Crystals that contain molybdenum: band gaps

This report covers 9 crystals that contain molybdenum. Their band gaps were obtained from HSE06 calculations carried out with VASP. Before these calculations, the structures had already been relaxed with PBE+D3(BJ). The mean atomic mass in the table is not a result of the calculations but follows directly from the formula.

| crystal | structure | band gap (eV) | mean atomic mass (u) |
|---|---|---|---|
| W3MoTe4Se4 | Pmm2 | 1.14 | 122.8 |
| W2Mo2TeSe7 | Pm | 1.18 | 103.3 |
| WMoTe2S2 | Cm | 0.90 | 99.9 |
| MoTeS | P-3m1 | 0.43 | 85.2 |
| WMoSe2S2 | P-3m1 | 0.83 | 83.6 |
| WMoSe2S2 | P3m1 | 1.25 | 83.6 |
| W3MoS8 | P-6m2 | 1.37 | 75.3 |
| Mo2SeS3 | Cm | 1.32 | 61.2 |
| WMoO4 | Cm | 1.44 | 57.3 |

Most crystals with a higher mean atomic mass show a smaller band gap, but this holds as a tendency rather than a rule. Compare W3MoTe4Se4 with MoTeS. Although W3MoTe4Se4 has a higher mean atomic mass (122.8 u versus 85.2 u), its band gap is larger (1.14 eV versus 0.43 eV). A similar mean atomic mass does not mean a similar band gap. MoTeS and WMoSe2S2 (P3m1) have 85.2 u and 83.6 u for the mean atomic mass, but 0.43 eV and 1.25 eV for the band gap. The largest band gap belongs to WMoO4 (1.44 eV), the smallest band gap to MoTeS (0.43 eV).